Calculations with CHGNet 0.3.0 in the chgnet package were carried out for 12 crystals of space group I-42d. The table lists the resulting density and mean nearest-neighbour distance. The mean atomic mass listed was obtained from the formula of each crystal.

| crystal | density (g/cm³) | mean atomic mass (u) | mean nearest-neighbour distance (Å) |
|---|---|---|---|
| CdGeP2 | 4.40 | 61.75 | 2.42 |
| LiGaTe2 | 4.56 | 82.97 | 2.68 |
| AlCuTe2 | 5.13 | 86.43 | 2.61 |
| InAgS2 | 4.72 | 71.70 | 2.53 |
| CuInS2 | 4.64 | 60.62 | 2.37 |
| LiInTe2 | 4.63 | 94.24 | 2.78 |
| AlCuSe2 | 4.64 | 62.12 | 2.43 |
| ZnSnP2 | 4.40 | 61.51 | 2.43 |
| InCuSe2 | 5.51 | 84.08 | 2.49 |
| SiO2 | 2.10 | 20.03 | 1.62 |
| ZnGeAs2 | 5.03 | 71.96 | 2.49 |
| AlCuS2 | 3.43 | 38.66 | 2.30 |

As a rule, where the mean atomic mass was higher, the mean nearest-neighbour distance was larger too. The trend did not hold for InCuSe2 compared with InAgS2. Although InCuSe2 had the higher mean atomic mass (84.08 u versus 71.70 u), its mean nearest-neighbour distance (2.49 Å) was smaller than that of InAgS2 (2.53 Å). In the series AlCuS2 2.30 Å, AlCuSe2 2.43 Å, AlCuTe2 2.61 Å, where one element moved down a group, the mean nearest-neighbour distance rose at each step. The mean nearest-neighbour distance was largest for LiInTe2 (2.78 Å) and smallest for SiO2 (1.62 Å).